**Crystals of space group Cm that contain arsenic: formation energy, density and volume per atom**

The table holds 18 crystals of space group Cm that contain arsenic. It lists their formation energy, density and volume per atom. The unnamed code was used to compute these with r2SCAN. The mean atomic mass is a property of the formula. The calculations do not produce it.

| crystal | formation energy (eV/atom) | density (g/cm³) | mean atomic mass (u) | volume per atom (Å³) |
|---|---|---|---|---|
| Ga4Bi2AsP | −0.1496 | 6.285 | 100 | 26.512 |
| Sn5SbAs6 | 0.0242 | 6.176 | 97 | 26.099 |
| GaB5Sb2As4 | 0.1301 | 5.584 | 56 | 16.529 |
| GaIn3As4 | −0.3795 | 5.485 | 89 | 27.014 |
| In5As4P | −0.3866 | 5.381 | 90 | 27.921 |
| AlGa3Sb3As | −0.2828 | 5.125 | 85 | 27.395 |
| Ga2In4As3P3 | −0.3925 | 5.051 | 76 | 25.105 |
| Al2InB3Sb3As3 | 0.2205 | 5.037 | 66 | 21.737 |
| Ga2AsP | −0.4872 | 4.748 | 61 | 21.450 |
| Ga3In4AsP6 | −0.4147 | 4.662 | 66 | 23.643 |
| Al5In3Sb4As4 | −0.1881 | 4.570 | 79 | 28.754 |
| AlGa3SbAsP2 | −0.4185 | 4.482 | 62 | 22.915 |
| B2AsP | −0.2687 | 4.188 | 32 | 12.642 |
| Al5In2Sb3AsP3 | −0.4135 | 4.140 | 64 | 25.718 |
| Al6AsN5 | −1.1979 | 3.535 | 26 | 12.012 |
| Al2GaAsP2 | −0.6314 | 3.399 | 43 | 21.217 |
| Al5In2AsP6 | −0.6149 | 3.338 | 45 | 22.219 |
| Al2AsP | −0.6866 | 3.062 | 40 | 21.676 |

Crystals with a higher density mostly have a higher mean atomic mass as well. This is a tendency, not a strict rule. An exception: GaB5Sb2As4 has a density of 5.584 g/cm³, above the 4.570 g/cm³ of Al5In3Sb4As4. Its mean atomic mass, 56 u, is lower than the 79 u of Al5In3Sb4As4. The heavier atoms of Al5In3Sb4As4 would raise its density. The larger volume per atom lowers it more. That volume is 28.754 Å³, compared with 16.529 Å³ for GaB5Sb2As4. Since density is mean atomic mass over volume per atom, Al5In3Sb4As4 ends up less dense than GaB5Sb2As4. Ga4Bi2AsP has the highest density in the table, at 6.285 g/cm³. Al2AsP has the lowest, at 3.062 g/cm³.